**Computed density of states near the Fermi level, Fermi velocity, formation energy and mean nearest-neighbour distance for crystals that contain niobium**

The following table gives calculated density of states near the Fermi level, Fermi velocity, formation energy and mean nearest-neighbour distance for 13 crystals that contain niobium. The calculations used PBE and were carried out in GPAW.

```
crystal   structure  DOS within 0.2 eV of the Fermi level (states/eV per atom)  mean Fermi velocity (×10⁵ m/s)  formation energy (eV/atom)  mean nearest-neighbour distance (Å)
NbWC2          Imm2                                                      0.580                            3.30                       -0.21                                2.204
TaNbW          P3m1                                                      0.984                            4.94                        0.31                                2.752
NbWCN           R3m                                                      0.365                            6.09                       -0.36                                2.157
Nb2CN          Imm2                                                      0.522                            3.34                       -0.73                                2.230
TaNbSbAs       Imm2                                                      0.234                            3.59                       -0.32                                2.674
Nb3Zn          Pmm2                                                      1.030                            2.93                        0.13                                2.683
TaNbMo2     Heusler                                                      0.623                            7.57                       -0.15                                2.796
TiNbC2       P4/mmm                                                      0.324                            6.22                       -0.79                                2.204
NbVCN           R3m                                                      0.443                            4.49                       -0.77                                2.118
NbGaTe2       P-3m1                                                      0.358                            3.62                       -0.23                                2.918
NbC         WC type                                                      0.835                            3.59                       -0.22                                2.273
TiNbB          P3m1                                                      0.769                            2.57                       -0.25                                2.230
Nb2SiN       P4/mmm                                                      0.618                            5.43                       -0.15                                2.398
```

The table shows a positive tendency between mean nearest-neighbour distance and formation energy. A larger mean nearest-neighbour distance mostly comes with a higher formation energy. A counterexample: TaNbSbAs (mean nearest-neighbour distance 2.674 Å, formation energy -0.32 eV/atom) and NbWC2 (mean nearest-neighbour distance 2.204 Å, formation energy -0.21 eV/atom). The mean nearest-neighbour distance of TaNbSbAs is larger, yet its formation energy is lower. NbGaTe2 and Nb2SiN are a further exception. The mean nearest-neighbour distance is larger for NbGaTe2 (2.918 Å) than for Nb2SiN (2.398 Å), but the formation energy does not follow, since -0.23 eV/atom for NbGaTe2 is lower than -0.15 eV/atom for Nb2SiN. Of the crystals listed, NbGaTe2 has the largest mean nearest-neighbour distance (2.918 Å) and NbVCN has the smallest mean nearest-neighbour distance (2.118 Å).